## Calculated band gap and density of crystals that contain barium

The table lists the band gap and density of 10 crystals that contain barium, all calculated with r2SCAN in the unnamed code.

```
crystal	band gap (eV)	density (g/cm³)
BaRe (CsCl type)	0.0	10.567
Ba2BiSb2 (Immm)	0.0	6.467
BaO (rock salt)	2.4	5.977
Ba2ScCuO4 (P4/mmm)	2.4	5.466
BaTe (WC type)	1.9	4.986
Ba3As2 (P-3m1)	0.6	4.885
Ba3P2 (P-3m1)	0.6	4.387
BaTe (zinc blende)	2.9	3.668
BaS (P6_3/mmc)	2.9	3.513
BaCaS2 (P4/mmm)	2.6	3.490
```

Taken over the whole table, a lower density is mostly found together with a larger band gap. The tendency does not hold for BaO and Ba3As2. Of the two, BaO has the larger band gap (2.4 eV against 0.6 eV), while its density is higher: 5.977 g/cm³ against 4.885 g/cm³. Likewise, Ba2ScCuO4 has a larger band gap than Ba3P2 (2.4 eV and 0.6 eV, respectively), but the density of Ba2ScCuO4 is higher, at 5.466 g/cm³ against 4.387 g/cm³.